### Table of surface energy, mean nearest-neighbour distance, density of states near the Fermi level and work function for films that contain palladium

Below are the surface energy, mean nearest-neighbour distance, density of states near the Fermi level and work function of 11 films that contain palladium. They were calculated, not measured. The method was PBE, and the program was CP2K.

\begin{tabular}{lrrrrrr}
\hline
crystal & crystal structure & film & surface energy (J/m²) & mean nearest-neighbour distance (Å) & DOS within 0.2 eV of the Fermi level (states/eV per atom) & work function (eV) \\
\hline
PdSn2Pb2(100) & P2/c & 18.1 Å & 0.28 & 2.87 & 0.44 & 3.92 \\
PdTe2(10-10) & CdI2 type & 7.1 Å & 0.32 & 2.70 & 0.28 & 4.86 \\
PdTeSe(010) & C2/m & 7.9 Å & 0.65 & 2.55 & 0.62 & 4.76 \\
NiPdSiGe(110) & Pmm2 & 7.0 Å & 0.77 & 2.45 & 0.37 & 4.58 \\
CoPdSi2(100) & P2\_1 & 13.8 Å & 0.84 & 2.39 & 0.50 & 4.65 \\
LaPdRuSn2(100) & I-4m2 & 8.9 Å & 0.91 & 2.70 & 0.73 & 3.75 \\
AlNiPdBi(100) & Pmn2\_1 & 8.3 Å & 0.94 & 2.53 & 0.53 & 4.30 \\
TiPdSi2(100) & Pmn2\_1 & 9.8 Å & 1.09 & 2.51 & 0.47 & 4.43 \\
PdPtGe2(010) & Pmn2\_1 & 17.4 Å & 1.34 & 2.53 & 0.39 & 4.41 \\
CoPdAs(100) & Pnma & 13.0 Å & 1.35 & 2.40 & 0.67 & 4.76 \\
NiPdSi2(110) & P2\_1/m & 8.6 Å & 1.54 & 2.29 & 0.36 & 4.57 \\
\hline
\end{tabular}

The surface energy and the mean nearest-neighbour distance tend to move in opposite directions. This holds for most entries. PdPtGe2(010) and CoPdSi2(100) go against this tendency. PdPtGe2(010) has the higher surface energy, 1.34 J/m² against 0.84 J/m². Yet its mean nearest-neighbour distance is larger, 2.53 Å against 2.39 Å. The tendency also fails for AlNiPdBi(100) relative to NiPdSiGe(110). Here AlNiPdBi(100) is the crystal with the higher surface energy, 0.94 J/m² as opposed to 0.77 J/m². Its mean nearest-neighbour distance, however, is larger than that of NiPdSiGe(110), with 2.53 Å as opposed to 2.45 Å. The highest surface energy in the table belongs to NiPdSi2(110), with 1.54 J/m². The lowest belongs to PdSn2Pb2(100), with 0.28 J/m².